The table holds 6 single layers that contain chlorine. It lists their ionisation energy and electron affinity. VASP was used to compute these with r2SCAN+rVV10. Before these calculations, the structures had been relaxed with r2SCAN.

```
crystal  ionisation energy (eV)  electron affinity (eV)
TiCl3                     5.696                    5.10
VClO                      5.776                    5.55
VCl3                      6.646                    6.12
ScTeCl                    7.257                    4.93
FeCl3                     7.789                    6.56
ScCl3                     8.562                    4.18
```

Knowing the electron affinity does not help to predict the ionisation energy for these crystals.